The table covers 11 crystals that contain tin. Its columns give the volume per atom and density, computed with PBE in VASP 6.6.1.

| crystal | volume per atom (Å³) | density (g/cm³) |
|---|---|---|
| HfSnO4 (P-4m2) | 11.62 | 8.6 |
| CaSn3N2 (P6/mmm) | 19.71 | 6.0 |
| CuSn2 (I4/mmm) | 22.19 | 7.5 |
| Sn2PbS3 (Cmcm) | 25.94 | 5.8 |
| SnSe4 (P-43m) | 26.86 | 5.4 |
| TiSn2Te3 (P-6m2) | 27.37 | 6.8 |
| Ge3SnTe4 (P4/mmm) | 28.66 | 6.1 |
| Sn5H (P6/mmm) | 29.99 | 5.5 |
| GeSn3Te4 (R3m) | 32.42 | 6.0 |
| TiSnTe3 (P4/mmm) | 40.38 | 4.5 |
| Cs4Sn (Pm-3m) | 92.02 | 2.3 |

Of all the crystals here, HfSnO4 has the highest density: 8.6 g/cm³. At the other end sits Cs4Sn, with 2.3 g/cm³. Compare the density with the volume per atom. In most cases the crystal whose density is higher has the smaller volume per atom. GeSn3Te4 and SnSe4 break the pattern. With 6.0 g/cm³ against 5.4 g/cm³, GeSn3Te4 has the higher density. Its volume per atom of 32.42 Å³ is larger than the 26.86 Å³ of SnSe4. GeSn3Te4 has the larger volume per atom, yet it is the denser of the two. The reason is mass. Its atoms are heavier on average, 117.39 u against 86.92 u for SnSe4. Density is mean atomic mass over volume per atom, so this settles it.